Here are calculated band gap and ionisation energy for 11 sheets that contain selenium. The calculations were done with MS2 in GPAW. Before these calculations, the structures had been relaxed with PBEsol.

```
crystal,band gap (eV),ionisation energy (eV)
Zr3SeS5,1.28,6.5
ZrSeS,0.91,6.1
GeSnSe4,0.46,5.9
ZrSe2,0.63,5.8
Bi2Se3,1.32,5.7
ZrTiSe4,0.00,5.5
MoSe2,1.57,5.5
CdSe,0.62,5.2
ZrPtSe4,0.33,5.2
PbSe,1.29,4.4
SnSe,0.82,4.2
```

Band gap ranges from 0.00 eV for ZrTiSe4 up to 1.57 eV for MoSe2. I looked for a link between ionisation energy and band gap here and did not find a clear one.